Let's look at 10 yttrium-doped crystals. We use the unnamed code with r2SCAN to calculate their density of states near the Fermi level and substitution energy, and the table sums them up.

<table>
<tr><th>crystal</th><th>crystal structure</th><th>defect</th><th>DOS within 0.4 eV of the Fermi level (states/eV per atom)</th><th>substitution energy (eV)</th></tr>
<tr><td>VO2</td><td>P4_2/mnm</td><td>Y-doped, cell of 24 atoms</td><td>0.36</td><td>-1.6</td></tr>
<tr><td>Th3Na</td><td>Cu3Au type</td><td>Y-doped, cell of 32 atoms</td><td>1.40</td><td>-1.3</td></tr>
<tr><td>SrHfP2</td><td>R-3m</td><td>Y-doped, cell of 28 atoms</td><td>0.14</td><td>-0.8</td></tr>
<tr><td>ThSbTe</td><td>P4/nmm</td><td>Y-doped, cell of 24 atoms</td><td>0.38</td><td>-0.5</td></tr>
<tr><td>LuH2</td><td>fluorite</td><td>Y-doped, cell of 24 atoms</td><td>0.19</td><td>-0.1</td></tr>
<tr><td>HfPt3</td><td>P6_3/mmc</td><td>Y-doped, cell of 32 atoms</td><td>0.34</td><td>0.2</td></tr>
<tr><td>Ba5Ga5Sn</td><td>P-6m2</td><td>Y-doped, cell of 33 atoms</td><td>0.36</td><td>0.3</td></tr>
<tr><td>HfB2</td><td>P6/mmm</td><td>Y-doped, cell of 54 atoms</td><td>0.07</td><td>1.3</td></tr>
<tr><td>ZrHfC2</td><td>R-3m</td><td>Y-doped, +1% biaxial strain in the (0001) plane, cell of 32 atoms</td><td>0.15</td><td>1.8</td></tr>
<tr><td>W</td><td>bcc</td><td>Y-doped, cell of 32 atoms</td><td>0.40</td><td>2.3</td></tr>
</table>

If we plot density of states near the Fermi level against substitution energy for these crystals, we get no clear pattern. Y-doped Th3Na has the highest density of states near the Fermi level in the table, 1.40 states/eV per atom, and Y-doped HfB2 has the lowest, 0.07 states/eV per atom. We get a mean density of states near the Fermi level of 0.18 states/eV per atom for the 4 crystals that contain hafnium and 0.52 states/eV per atom for all the others. The defects are neutral, and their energies are for atoms exchanged with the pure elements.